For 15 crystals that contain strontium, the table gives the volume per atom and density as calculated with SevenNet-0+D3(BJ) in SevenNet. Unlike the other columns, the mean atomic mass is fixed by the chemical formula.

```
crystal      structure  mean atomic mass (u)  volume per atom (Å³)  density (g/cm³)
SrSe         rock salt                 83.30                  30.1              4.6
SrIF            P4/nmm                 77.84                  26.6              4.9
Sr2Si             Pnma                 67.78                  32.0              3.5
SrTeO3          P2_1/m                 52.64                  16.3              5.3
SrBiAsO6          P312                 51.95                  14.4              6.0
SrZnPF          P4/nmm                 50.74                  17.7              4.8
BaSrZr2O6         Cmmm                 50.34                  14.7              5.7
BaSrF4          P4/mmm                 50.16                  18.5              4.5
Sr2ZrSnO6         I4/m                 48.12                  13.8              5.8
Sr4Zr3SnO12       P4/m                 46.74                  14.0              5.6
NaSr3SbO6         R-3c                 45.78                  14.6              5.2
Sr2NiTeO6         I4/m                 45.75                  12.5              6.1
Sr2ZrTiO6       P4/mmm                 41.03                  13.3              5.1
SrCaF4            R-3m                 33.95                  15.1              3.7
KSrCO3F          P-6m2                 29.39                  16.2              3.0
```

A larger volume per atom generally goes with a lower density. An exception: SrSe, with a larger volume per atom than KSrCO3F (30.1 Å³ against 16.2 Å³), has a density of 4.6 g/cm³, which is higher than the 3.0 g/cm³ of KSrCO3F. Why is SrSe denser than KSrCO3F despite its larger volume per atom? Its mean atomic mass is 83.30 u, that of KSrCO3F is 29.39 u. As density is the ratio of mean atomic mass to volume per atom, the heavier atoms of SrSe explain the result. For SrTeO3, the volume per atom is 16.3 Å³ and the density is 5.3 g/cm³. For KSrCO3F, these are 16.2 Å³ and 3.0 g/cm³. The volume per atom is nearly the same, the density clearly is not. Averaged over the 9 crystals that contain oxygen, the volume per atom is 14.4 Å³. Averaged over the others, it is 23.3 Å³.